# Distance to the site's neighbours and substitution energy computed for lead-doped crystals

This table contains calculated values of distance to the site's neighbours and substitution energy for 13 lead-doped crystals. The calculations used MACE-MPA-0+D3(BJ) and were carried out in MACE.

```
crystal    crystal structure                                                              defect  mean distance to neighbours (Å)  substitution energy (eV)
Sb2TeSeS                P2/m                                          Pb-doped, cell of 40 atoms                            3.087                     -0.54
AlAgO2                Pna2_1                                          Pb-doped, cell of 32 atoms                            2.150                      6.29
AlGa3O6                   R3                                          Pb-doped, cell of 40 atoms                            2.174                      7.05
Al2SiO5                  P-1                                          Pb-doped, cell of 32 atoms                            2.178                      7.60
GaInSe2                P-6m2                                          Pb-doped, cell of 32 atoms                            2.764                      1.11
ScSbTe3                    –                                   Pb-doped, sheet, cell of 20 atoms                            3.173                      2.35
Al4Se3S                 P3m1  Pb-doped, +3% biaxial strain in the (0001) plane, cell of 32 atoms                            2.731                      1.04
SbAs3Te6              P2_1/m                                          Pb-doped, cell of 40 atoms                            3.147                     -0.34
Sb2S3                   C2/m                                          Pb-doped, cell of 30 atoms                            2.770                     -0.20
Sb2TeSe2                 R3m                                          Pb-doped, cell of 35 atoms                            3.022                     -0.49
NaLiNb2O6                 R3                                          Pb-doped, cell of 40 atoms                            2.528                      2.07
Na3ClO                 Pm-3m                                          Pb-doped, cell of 40 atoms                            2.370                      2.31
GaAlAs2                 P3m1                                          Pb-doped, cell of 48 atoms                            2.667                      1.42
```

Substitution energy and distance to the site's neighbours tend to move in opposite directions in this table. Compare Pb-doped ScSbTe3 (substitution energy 2.35 eV, distance to the site's neighbours 3.173 Å) with Pb-doped Al4Se3S (substitution energy 1.04 eV, distance to the site's neighbours 2.731 Å). Here the crystal with the higher substitution energy has the larger distance to the site's neighbours. A close match in substitution energy between Pb-doped ScSbTe3 and Pb-doped Na3ClO (2.35 eV, 2.31 eV) is accompanied by a clear difference in distance to the site's neighbours (3.173 Å, 2.370 Å). Averaged over the 5 crystals that contain oxygen, the substitution energy is 5.06 eV. Averaged over the rest, it is 0.54 eV.

The defects carry no charge, and the pure elements serve as the reservoirs for exchanged atoms.